Calculations with SevenNet-0 in SevenNet 0.13.0 provide the transverse speed of sound and elastic constant C44 of 9 crystals of space group P4/mmm, which are set out in the table below.

| crystal | transverse speed of sound (km/s) | C44 (GPa) |
|---|---|---|
| CaZrAl2O6 | 4.944 | 110.16 |
| Mg2ZrTiO6 | 3.986 | 37.04 |
| Sr2ZrRuO6 | 3.457 | 54.55 |
| CsLaSn2O6 | 3.316 | 74.97 |
| Ba2Sn3PbO9 | 3.241 | 74.91 |
| MnAl2Ir | 2.622 | 82.91 |
| SnPbSO2 | 2.614 | 26.90 |
| Fe2Rh2N | 2.456 | 25.07 |
| SnPb3Te3Se | 1.678 | 11.81 |

Of all the crystals listed, CaZrAl2O6 shows the highest elastic constant C44 (110.16 GPa), while the lowest elastic constant C44 belongs to SnPb3Te3Se (11.81 GPa). There is a general tendency for the elastic constant C44 to increase along with the transverse speed of sound: a higher transverse speed of sound usually goes together with a higher elastic constant C44.

An exception can be seen in Mg2ZrTiO6 compared with MnAl2Ir, since Mg2ZrTiO6 has a higher transverse speed of sound (3.986 km/s as opposed to 2.622 km/s) but a lower elastic constant C44 (37.04 GPa as opposed to 82.91 GPa). Although the transverse speed of sound of MnAl2Ir (2.622 km/s) is almost identical to that of SnPbSO2 (2.614 km/s), the two differ markedly in elastic constant C44, with 82.91 GPa against 26.90 GPa.